Using vdW-DF-C09 calculations run in SIESTA, the work function and density of states near the Fermi level were determined for 8 films with (100) faces. The results are shown below. Structural relaxation had been carried out with r2SCAN before the properties were calculated.

<table>
<tr><th>crystal</th><th>crystal structure</th><th>film</th><th>work function (eV)</th><th>DOS within 0.2 eV of the Fermi level (states/eV per atom)</th></tr>
<tr><td>CoNi2Si6(100)</td><td>Immm</td><td>7.6 Å</td><td>4.909</td><td>0.279</td></tr>
<tr><td>ZnGaCuIr(100)</td><td>I-4m2</td><td>9.5 Å</td><td>4.405</td><td>0.338</td></tr>
<tr><td>VWN2(100)</td><td>Imm2</td><td>9.8 Å</td><td>4.320</td><td>0.467</td></tr>
<tr><td>AlNi(100)</td><td>C2/m</td><td>5.3 Å</td><td>4.305</td><td>0.705</td></tr>
<tr><td>Al4RuMo(100)</td><td>Cmmm</td><td>4.5 Å</td><td>4.305</td><td>0.932</td></tr>
<tr><td>LaRhGe3(100)</td><td>I4mm</td><td>8.8 Å</td><td>3.977</td><td>0.489</td></tr>
<tr><td>Ti2Cu(100)</td><td>I4/mmm</td><td>5.8 Å</td><td>3.100</td><td>1.380</td></tr>
<tr><td>TiSi(100)</td><td>Pnma</td><td>9.7 Å</td><td>2.798</td><td>0.558</td></tr>
</table>

In these crystals, a larger work function generally goes along with a lower density of states near the Fermi level. The trend does not hold for every pair. For Al4RuMo(100) the work function is 4.305 eV, larger than the 2.798 eV of TiSi(100), but the density of states near the Fermi level of Al4RuMo(100) is 0.932 states/eV per atom, which is higher than the 0.558 states/eV per atom found for TiSi(100). The work function is nearly identical for VWN2(100) and Al4RuMo(100), at 4.320 eV and 4.305 eV, but their density of states near the Fermi level differs markedly, being 0.467 states/eV per atom and 0.932 states/eV per atom respectively.